Using SIESTA with LDA, the net spin moment per atom, density and volume per atom were computed for 7 crystals that contain rhodium. The table below summarises the results.

| crystal | net moment per atom (μB) | density (g/cm³) | volume per atom (Å³) |
|---|---|---|---|
| AuRh (P4/mmm) | 0.0 | 16.718 | 14.892 |
| AuRh3 (Cu3Au type) | 0.0 | 14.919 | 14.071 |
| NiRh2 (P-3m1) | 0.1 | 11.855 | 12.350 |
| FeCoPtRh (Pmmm) | 1.1 | 13.885 | 12.341 |
| CoCuRhIr (P3m1) | 0.6 | 14.049 | 12.340 |
| Co2RhRu (P3m1) | 0.7 | 11.345 | 11.777 |
| Co5Rh (C2/m) | 1.2 | 10.339 | 10.643 |

Crystals with a larger volume per atom tended to have a smaller net spin moment per atom. This tendency did not hold for FeCoPtRh and CoCuRhIr. Although FeCoPtRh had the larger volume per atom (12.341 Å³ against 12.340 Å³), its net spin moment per atom of 1.1 μB was larger than the 0.6 μB of CoCuRhIr. With almost the same volume per atom (12.350 Å³ against 12.340 Å³), NiRh2 and CoCuRhIr still differed markedly in net spin moment per atom (0.1 μB against 0.6 μB). Splitting the table gave a mean net spin moment per atom of 0.9 μB for the 4 crystals that contain cobalt and of 0.0 μB for the others.